VASP 6.6.1 calculations at the r2SCAN+D3(BJ) level gave the band gap and layer spacing of 16 sheets that contain sulfur shown in the table.

| crystal | form | band gap (eV) | layer spacing (Å) |
|---|---|---|---|
| Bi2Te2S | parallel, Te over Te | 1.06 | 11.0464 |
| Bi2S3 | parallel, S over a deeper S | 1.14 | 9.3761 |
| In2S3 | 2 layers | 1.27 | 8.9905 |
| Nb2CS2 | 3 layers | 0.00 | 8.5347 |
| In2SeS | parallel, S over In | 1.63 | 8.3170 |
| SnTeS | parallel, Te over Sn | 0.00 | 6.4366 |
| Mo2Se3S | 2 layers | 1.16 | 6.4018 |
| W3Se2S4 | 2 layers | 1.27 | 6.3559 |
| PdPtTeS | 3 layers | 0.00 | 6.3154 |
| NbS2 | 2 layers | 0.00 | 6.0820 |
| NbW3S8 | 2 layers | 0.00 | 6.0616 |
| TiSn2Se3S3 | 3 layers | 0.19 | 6.0482 |
| ZrPtSe2S2 | 4 layers | 0.42 | 5.8902 |
| ZrS2 | 5 layers | 1.29 | 5.8445 |
| PtSn2S6 | 2 layers | 1.72 | 5.7800 |
| As2S3 | 2 layers | 2.37 | 4.8792 |

The largest layer spacing in the table is that of Bi2Te2S, 11.0464 Å, and the smallest is that of As2S3, 4.8792 Å. Comparing the layer spacing with the band gap for these crystals gives no clear relation. ZrPtSe2S2 and PtSn2S6 differ little in layer spacing (5.8902 Å against 5.7800 Å) but clearly in band gap (0.42 eV against 1.72 eV).